Calculated density of states near the Fermi level and work function for films that contain tantalum

This table holds calculated density of states near the Fermi level and work function for 6 films that contain tantalum. The method was WC, run in GPAW 26.7.0. The calculations used structures already relaxed with a different method, r2SCAN.

| crystal | crystal structure | film | DOS within 0.2 eV of the Fermi level (states/eV per atom) | work function (eV) |
|---|---|---|---|---|
| TaRu3(111) | Cu3Au type | 8.9 Å | 1.066 | 4.818 |
| Ta2W2Mo(010) | Cm | 4.5 Å | 1.192 | 4.655 |
| Zr2TaGe2(100) | P4/mbm | 10.4 Å | 0.856 | 3.823 |
| TaAg(001) | P4/nmm | 6.0 Å | 2.106 | 4.767 |
| TaN(11-20) | WC type | 10.2 Å | 0.425 | 4.475 |
| TiTaC(11-20) | P3m1 | 7.6 Å | 0.768 | 3.442 |

Of all the crystals here, TaRu3(111) has the largest work function: 4.818 eV. At the other end sits TiTaC(11-20), with 3.442 eV. Crystals with a higher density of states near the Fermi level tend to have a larger work function as well. The rule is not strict. Ta2W2Mo(010) is an exception. Its density of states near the Fermi level is higher than that of TaRu3(111) (1.192 states/eV per atom against 1.066 states/eV per atom). Yet its work function is smaller: 4.655 eV against 4.818 eV.